**Table of outward shift of the neighbours and defect formation energy for point defects in crystals that contain nitrogen**

For 10 point defects in crystals that contain nitrogen, the outward shift of the neighbours and defect formation energy were calculated with PBEsol, using VASP, and are given below.

```
crystal    crystal structure                                                                 defect  mean outward shift of neighbours (Å)  defect formation energy (eV)
ScInN2                  R-3m                                    Sc-on-In antisite, cell of 28 atoms                                −0.052                          −4.4
GaInN2                  P3m1                      Ga-on-In antisite (site 3 of 3), cell of 36 atoms                                −0.162                          −1.4
Al2PN                   R-3m                                           Al vacancy, cell of 27 atoms                                −0.066                          −1.2
Zr2Hf2C3N               R-3m                    C vacancy (next to 3 Hf and 3 Zr), cell of 31 atoms                                 0.064                           1.9
TaNbN2                 P-6m2                                           Nb vacancy, cell of 35 atoms                                 0.104                           3.9
HfTi3N4                 R-3m                             Ti vacancy (site 2 of 2), cell of 31 atoms                                 0.072                           4.0
Sc3InN4                 Cmmm                                           In vacancy, cell of 31 atoms                                 0.088                           4.9
AlBN2                   P3m1  B vacancy, −1.6% biaxial strain in the (0001) plane, cell of 35 atoms                                 0.275                           7.0
AlGa5N6                   Cm                             Ga vacancy (site 2 of 5), cell of 35 atoms                                 0.170                           7.6
YSc2In3N6               P3m1                             Sc vacancy (site 1 of 2), cell of 35 atoms                                 0.166                           9.4
```

- Where the defect formation energy was higher, the outward shift of the neighbours was usually larger too.
- One counterexample was the Sc vacancy in YSc2In3N6, whose defect formation energy of 9.4 eV was higher than that of the B vacancy in AlBN2, at 7.0 eV. Its outward shift of the neighbours, 0.166 Å, was nevertheless smaller than the 0.275 Å found for the B vacancy in AlBN2.
- The outward shift of the neighbours ranged from −0.162 Å for the Ga-on-In antisite in GaInN2 to 0.275 Å for the B vacancy in AlBN2.

All defects were taken as neutral, with energies referred to atoms exchanged with the pure elements.